Data brief: gap between filled and empty levels and maximum atomic spin moment of nitrogen-doped crystals that contain oxygen

For each of 11 nitrogen-doped crystals that contain oxygen, the table gives the gap between filled and empty levels and maximum atomic spin moment as calculated with PBEsol in VASP 6.6.1.

| crystal | crystal structure | defect | gap between filled and empty levels (eV) | max. spin moment of an atom (μB) |
|---|---|---|---|---|
| Mg3Zn2O5 | R-3m | N-doped, cell of 40 atoms | 0.000 | 0.37 |
| CeO2 | fluorite | N-doped, cell of 24 atoms | 0.000 | 0.40 |
| InCuO2 | R-3m | N-doped, cell of 28 atoms | 0.000 | 0.19 |
| SrTiO3 | cubic perovskite | N-doped, cell of 40 atoms | 0.000 | 0.39 |
| MgZnO2 | R-3m | N-doped, +2.4% biaxial strain in the (0001) plane, cell of 28 atoms | 0.000 | 0.37 |
| Mg3Zn5O8 | Pm | N-doped, cell of 32 atoms | 0.000 | 0.31 |
| HfO2 | P4_2/nmc | N-doped, cell of 24 atoms | 0.167 | 0.42 |
| ZrTi3O8 | P2 | N-doped, cell of 24 atoms | 0.585 | 0.48 |
| Ta3NbO10 | Amm2 | N-doped, cell of 28 atoms | 0.632 | 0.47 |
| TiSiGeSnO8 | Imm2 | N-doped, cell of 36 atoms | 0.935 | 0.56 |
| SiO2 | P1 | N-doped, cell of 24 atoms | 1.035 | 0.54 |

Where the gap between filled and empty levels is larger, the maximum atomic spin moment is mostly larger too. For N-doped Ta3NbO10 and N-doped ZrTi3O8 the order is different: N-doped Ta3NbO10 has the larger gap between filled and empty levels (0.632 eV versus 0.585 eV), while its maximum atomic spin moment (0.47 μB) is smaller than that of N-doped ZrTi3O8 (0.48 μB). The mean maximum atomic spin moment is 0.48 μB over the 3 crystals that contain titanium and 0.38 μB over the remainder.